### Crystals that contain titanium: densities of states near the Fermi level

The densities of states near the Fermi level given here for 10 crystals that contain titanium are calculated values (PBEsol, ABINIT). All crystal structures were relaxed beforehand with PBE. Mean atomic masses were computed from the formula of each crystal and are not results of the calculations.

```
crystal,structure,DOS within 0.2 eV of the Fermi level (states/eV per atom),mean atomic mass (u)
TiFeSn,half-Heusler,1.1,74
TiVSi4,F222,0.3,35
TiSi2,Cmcm,0.3,35
TiVP2,Imm2,0.9,40
TiMo,Cmmm,1.2,72
TiGe,P6_3/mmc,0.3,60
Ti3VSi3Ge,Pm,0.6,44
Ti3TaSi3Ge,Pm,0.6,60
Ti3Ag,Cu3Au type,1.9,63
TiNbC2,P4/mmm,0.3,41
```

- A mean density of states near the Fermi level of 0.4 states/eV per atom is found for the 4 crystals that contain silicon, and one of 0.9 states/eV per atom for the rest.
- The mean atomic mass tends to increase with the density of states near the Fermi level: crystals whose density of states near the Fermi level is higher mostly have a higher mean atomic mass.
- One deviation concerns TiVP2 and TiGe: with 0.9 states/eV per atom against 0.3 states/eV per atom, TiVP2 has the higher density of states near the Fermi level, yet its mean atomic mass, 40 u, is lower than the 60 u of TiGe.